## Calculated lattice parameter a and band gap for crystals of space group P4/nmm that contain silver

The table below lists the lattice parameter a and band gap of 9 crystals of space group P4/nmm that contain silver. All values were calculated with LDA in GPAW 26.7.0. It should be kept in mind that calculations of this kind cannot tell whether every one of these crystals can be made. Some have only been proposed on paper.

| crystal | a (Å) | band gap (eV) |
|---|---|---|
| TaAg | 3.35 | 0.000 |
| AgMo | 3.23 | 0.000 |
| LaAgSb2 | 4.34 | 0.000 |
| NaAgSe | 4.13 | 0.000 |
| LaAgPb2 | 4.61 | 0.000 |
| SrAgTeF | 4.24 | 1.329 |
| CaAgTeF | 4.05 | 1.366 |
| BaAgSF | 4.15 | 1.415 |
| BaAgTeF | 4.45 | 1.534 |

No clear relation between band gap and lattice parameter a could be seen in this table.